Computed Debye temperature and shear modulus for crystals that contain fluorine

We calculated the Debye temperature and shear modulus of 12 crystals that contain fluorine with PET-OMAD-S, using UPET, and the results are given below.

```
crystal           elastic Debye temperature (K)  shear modulus (GPa)
Rb4I3F (Pm-3m)                              127                  6.4
Cs3LiF4 (Pm-3m)                             201                 12.7
BaF2 (fluorite)                             262                 22.2
BaZnAsF (P4/nmm)                            265                 28.6
CdF2 (fluorite)                             301                 28.4
MgPdF6 (R-3)                                377                 29.2
ZrSF2 (P4/mmm)                              433                 41.1
NaF (rock salt)                             476                 31.3
YOF (R-3m)                                  484                 61.8
Na4H3F (Pm-3m)                              507                 23.9
Li3HF2 (C2/c)                               838                 54.5
Li2HF (C2/m)                                886                 51.9
```

YOF had the highest shear modulus, 61.8 GPa, and Rb4I3F the lowest, 6.4 GPa. On the whole, the Debye temperature rose with the shear modulus, though not in every case. This did not hold for MgPdF6 and Na4H3F. MgPdF6 had a higher shear modulus (29.2 GPa, against 23.9 GPa for Na4H3F), and yet its Debye temperature was lower: 377 K against 507 K.